## Crystals that contain gallium: bulk modulus, elastic constant C33 and estimated Vickers hardness

Below are 12 crystals that contain gallium with their bulk modulus, elastic constant C33 and estimated Vickers hardness. The values come from PBE calculations in VASP.

| crystal | bulk modulus (GPa) | C33 (GPa) | estimated Vickers hardness (GPa) |
|---|---|---|---|
| GaInSb2 (P3m1) | 40 | 86.4 | 3.29 |
| Ga2In3Sb2As3 (R3m) | 46 | 93.7 | 3.72 |
| Ga3AlAs4 (P-4m2) | 63 | 99.6 | 6.13 |
| Ga4SbAsP2 (P-42m) | 63 | 101.6 | 6.15 |
| GaAlAs2 (R3m) | 64 | 132.3 | 6.08 |
| Ga2AsN (P-4m2) | 93 | 132.6 | 6.80 |
| AlGa2P3 (P3m1) | 79 | 162.9 | 7.51 |
| Al2Ga3InP3N3 (P31m) | 104 | 217.5 | 8.23 |
| AlGa2N3 (I-4m2) | 179 | 258.9 | 16.29 |
| GaInN2 (P3m1) | 139 | 284.2 | 10.46 |
| GaAlN2 (R3m) | 182 | 395.6 | 16.73 |
| GaBPN (P3m1) | 155 | 415.9 | 17.64 |

Of all the entries, GaAlN2 has the highest bulk modulus, at 182 GPa. The lowest is that of GaInSb2, at 40 GPa. On the whole, the elastic constant C33 is higher where the bulk modulus is higher. The tendency does not hold for Ga2AsN and AlGa2P3. Although Ga2AsN has the higher bulk modulus of the two (93 GPa, 79 GPa), its elastic constant C33 of 132.6 GPa is lower than the 162.9 GPa of AlGa2P3. AlGa2N3 (179 GPa) and GaAlN2 (182 GPa) are close in bulk modulus. Their elastic constants C33, 258.9 GPa and 395.6 GPa, are not. For the 6 crystals that contain nitrogen, the mean bulk modulus is 142 GPa. The remaining crystals give 59 GPa.